# Results for hafnium-doped crystals that contain silicon: distance to the site's neighbours, change in volume per atom and substitution energy

Using MACE with MACE-MPA-0, we computed distance to the site's neighbours, change in volume per atom and substitution energy for 11 hafnium-doped crystals that contain silicon. The values follow.

| crystal | crystal structure | defect | mean distance to neighbours (Å) | change in volume (%) | substitution energy (eV) |
|---|---|---|---|---|---|
| In2Si2O7 | C2/m | Hf-doped, cell of 33 atoms | 2.102 | 0.1 | -5.50 |
| TiSiC2 | R3m | Hf-doped, −1% biaxial strain in the (0001) plane, cell of 64 atoms | 2.152 | 0.4 | 0.42 |
| RuSi | CsCl type | Hf-doped, cell of 32 atoms | 2.641 | 2.0 | -0.68 |
| W3MoSi8 | P2/m | Hf-doped, cell of 24 atoms | 2.679 | 1.6 | 0.48 |
| ZrTiMoSi6 | P2 | Hf-doped, cell of 36 atoms | 2.725 | -0.1 | 0.11 |
| TiSi2 | Fddd | Hf-doped, cell of 36 atoms | 2.737 | 1.5 | 0.51 |
| ZrTi3Si8 | Cm | Hf-doped, cell of 24 atoms | 2.742 | 1.6 | 0.01 |
| TiVSi2 | Cmmm | Hf-doped, cell of 32 atoms | 2.800 | 2.2 | -0.20 |
| Ta3SiGe5 | C2 | Hf-doped, cell of 27 atoms | 2.810 | 0.9 | -0.43 |
| Ti2WMoSi4 | Pmm2 | Hf-doped, cell of 32 atoms | 2.875 | 2.4 | 0.13 |
| ZrTiCoSi2 | I-4m2 | Hf-doped, cell of 25 atoms | 3.077 | -0.2 | 0.32 |

Across these crystals, the distance to the site's neighbours says little about the substitution energy. Hf-doped TiSi2 shows the highest substitution energy here (0.51 eV), while Hf-doped In2Si2O7 shows the lowest (-5.50 eV). The energies given are for neutral defects and for exchange of atoms with the pure elements.